## Table of minimum direct gap, effective electron mass and mean nearest-neighbour distance for crystals of four elements

We calculated the minimum direct gap, effective electron mass and mean nearest-neighbour distance of 6 crystals of four elements with rVV10, using the unnamed plane-wave code. The table collects the results. Mean atomic mass is given for reference. It is determined by the formula, not computed.

```json
[
  {"crystal": "AlB2PN2", "structure": "Amm2", "minimum direct gap (eV)": 1.051, "electron mass (mₑ)": 0.4, "mean nearest-neighbour distance (Å)": 1.5820, "mean atomic mass (u)": 17.9},
  {"crystal": "Ge4PbTe4S", "structure": "R3m", "minimum direct gap (eV)": 0.869, "electron mass (mₑ)": 0.2, "mean nearest-neighbour distance (Å)": 2.8765, "mean atomic mass (u)": 104.0},
  {"crystal": "GeSnBi4Te8", "structure": "P-1", "minimum direct gap (eV)": 0.411, "electron mass (mₑ)": 0.1, "mean nearest-neighbour distance (Å)": 3.1090, "mean atomic mass (u)": 146.3},
  {"crystal": "Ge4SnTe4Se", "structure": "R3m", "minimum direct gap (eV)": 0.736, "electron mass (mₑ)": 0.2, "mean nearest-neighbour distance (Å)": 2.8782, "mean atomic mass (u)": 99.9},
  {"crystal": "ScGeSb3S7", "structure": "P3m1", "minimum direct gap (eV)": 0.693, "electron mass (mₑ)": 0.3, "mean nearest-neighbour distance (Å)": 2.6816, "mean atomic mass (u)": 58.9},
  {"crystal": "H4SeCN2", "structure": "P2_12_12", "minimum direct gap (eV)": 2.873, "electron mass (mₑ)": 1.2, "mean nearest-neighbour distance (Å)": 1.1727, "mean atomic mass (u)": 15.4}
]
```

The mean nearest-neighbour distance ranges from 1.1727 Å for H4SeCN2 up to 3.1090 Å for GeSnBi4Te8. Crystals with a larger mean nearest-neighbour distance mostly have a smaller effective electron mass.

Whether all of these crystals can be made is not something these calculations show. Some are known only on paper.